# Table of maximum atomic spin moments for crystals of space group P4/mmm

Calculated maximum atomic spin moments of 8 crystals of space group P4/mmm. Method PBEsol, program SIESTA. Structures were relaxed beforehand with LDA. The mean atomic mass is not a calculated result. It follows from the formula.

| crystal | mean atomic mass (u) | max. spin moment of an atom (μB) |
|---|---|---|
| Fe2Pd9Pt | 105.4 | 3.22 |
| MnFeNi6 | 57.9 | 3.17 |
| Fe2Ni9Pt | 69.6 | 2.74 |
| Sr2ZrMnO6 | 41.7 | 2.60 |
| Sr2TiMnO6 | 37.4 | 2.49 |
| Fe2Co9Pt | 69.8 | 2.45 |
| La2ScFeO6 | 47.5 | 2.14 |
| MnRh | 78.9 | 1.30 |

Fe2Pd9Pt has the largest maximum atomic spin moment (3.22 μB), and MnRh has the smallest maximum atomic spin moment (1.30 μB). No clear link between mean atomic mass and maximum atomic spin moment appears here. Mean maximum atomic spin moment: 2.74 μB for the 5 crystals that contain iron, 2.13 μB for the rest.

Not all crystals listed here are necessarily possible to make. Some exist only on paper, and calculations like these do not settle the question.